Outward shift of the neighbours and maximum gap near the Fermi level for point defects in crystals that contain iodine

I ran rev-vdW-DF2 calculations in VASP for 9 point defects in crystals that contain iodine, and the table gives the resulting outward shift of the neighbours and maximum gap near the Fermi level.

| crystal | crystal structure | defect | mean outward shift of neighbours (Å) | max. gap near the Fermi level (eV) |
|---|---|---|---|---|
| BiSI | Pnma | Bi vacancy, cell of 23 atoms | -0.989 | 0.7 |
| Mg3ICl5 | P31m | Mg-on-Cl antisite (site 1 of 2), cell of 27 atoms | -0.403 | 2.0 |
| BiI | C2/m | I vacancy (site 2 of 2), cell of 23 atoms | -0.302 | 0.2 |
| PbI2 | CdI2 type | I vacancy, −3% biaxial strain in the (0001) plane, cell of 26 atoms | -0.214 | 1.0 |
| Ge3I4Br2 | P-3m1 | I vacancy (site 1 of 2), cell of 35 atoms | -0.192 | 0.9 |
| SbSI | Pnma | S vacancy, cell of 23 atoms | -0.148 | 1.4 |
| SnICl | Pnma | Sn vacancy, cell of 23 atoms | 0.045 | 1.4 |
| TaI2Cl2 | Immm | I vacancy (site 2 of 2), cell of 29 atoms | 0.088 | 0.6 |
| GeIBr | P3m1 | I-on-Ge antisite, cell of 27 atoms | 0.351 | 0.9 |

The maximum gap near the Fermi level ranges from 0.2 eV for the I vacancy in BiI to 2.0 eV for the Mg-on-Cl antisite in Mg3ICl5. Comparing the maximum gap near the Fermi level with the outward shift of the neighbours across the table, no consistent relation emerges. Averaged over the 3 crystals that contain chlorine, the maximum gap near the Fermi level is 1.3 eV. For the rest of the table the mean is 0.8 eV.